For 7 crystals that contain niobium the table gives net spin moment per atom, mean nearest-neighbour distance and formation energy. The numbers were calculated with PBEsol, run in VASP. Mean atomic mass is read off the composition, so it is not a result of the runs.

| crystal | net moment per atom (μB) | mean atomic mass (u) | mean nearest-neighbour distance (Å) | formation energy (eV/atom) |
|---|---|---|---|---|
| NbCrO4 (Cmcm) | 0.50 | 35 | 1.86 | -2.326 |
| NbV3O8 (C222) | 0.33 | 31 | 1.92 | -2.501 |
| TiNbVWO8 (Pm) | 0.17 | 42 | 1.94 | -2.557 |
| ZrTi2NbO8 (P-4m2) | 0.07 | 34 | 1.97 | -3.021 |
| Ta2NbVO8 (Cmmm) | 0.26 | 53 | 2.01 | -2.677 |
| Nb5VPt2 (P-4m2) | 0.05 | 113 | 2.60 | -0.405 |
| Nb2FePt3 (R-3m) | 0.43 | 138 | 2.63 | -0.312 |

Sort by mean atomic mass and the mean nearest-neighbour distance mostly climbs along, though a few crystals step out of line. The trend fails for NbCrO4 and NbV3O8. NbCrO4 leads in mean atomic mass, 35 u to 31 u, and yet its mean nearest-neighbour distance of 1.86 Å is smaller than the 1.92 Å of NbV3O8. Nb2FePt3 has the largest mean nearest-neighbour distance in the table, 2.63 Å, while NbCrO4 has the smallest, 1.86 Å.